# Minimum direct gap, mean nearest-neighbour distance and density in a set of crystals that contain hafnium

CP2K was used with rev-vdW-DF2 for all entries. The table holds minimum direct gap, mean nearest-neighbour distance and density. It covers 10 crystals that contain hafnium.

<table>
<tr><th>crystal</th><th>structure</th><th>minimum direct gap (eV)</th><th>mean nearest-neighbour distance (Å)</th><th>density (g/cm³)</th></tr>
<tr><td>HfSn2S6</td><td>C2/m</td><td>0.524</td><td>2.5850</td><td>4.9</td></tr>
<tr><td>HfO2</td><td>I4_1/amd</td><td>4.739</td><td>2.0464</td><td>8.5</td></tr>
<tr><td>HfSiC2</td><td>R3m</td><td>1.274</td><td>1.9721</td><td>7.3</td></tr>
<tr><td>HfPbO3</td><td>cubic perovskite</td><td>2.459</td><td>2.2347</td><td>10.2</td></tr>
<tr><td>ZrHfS4</td><td>I-4m2</td><td>0.636</td><td>2.5235</td><td>4.8</td></tr>
<tr><td>ZrHfSe4</td><td>P2/c</td><td>0.516</td><td>2.6858</td><td>6.4</td></tr>
<tr><td>HfPdS4</td><td>P2/m</td><td>0.524</td><td>2.4614</td><td>5.7</td></tr>
<tr><td>HfSnO4</td><td>Cmmm</td><td>2.168</td><td>2.0821</td><td>7.9</td></tr>
<tr><td>HfTiS4</td><td>P3m1</td><td>0.504</td><td>2.4866</td><td>4.7</td></tr>
<tr><td>Hf3TiO8</td><td>Pmmm</td><td>1.728</td><td>2.1373</td><td>9.5</td></tr>
</table>

The minimum direct gap tends to go against the mean nearest-neighbour distance. Crystals whose mean nearest-neighbour distance is larger mostly have a minimum direct gap that is smaller. An exception is HfPbO3 compared with HfSiC2. Its mean nearest-neighbour distance is larger: 2.2347 Å versus 1.9721 Å. Its minimum direct gap is larger: 2.459 eV versus 1.274 eV.

A further exception follows. For HfSn2S6, the mean nearest-neighbour distance is 2.5850 Å. For HfTiS4, it is 2.4866 Å. So HfSn2S6 has the larger mean nearest-neighbour distance. But the minimum direct gap of HfSn2S6 is larger, at 0.524 eV against 0.504 eV for HfTiS4. ZrHfSe4 has the largest mean nearest-neighbour distance in the table, at 2.6858 Å. HfSiC2 has the smallest, at 1.9721 Å.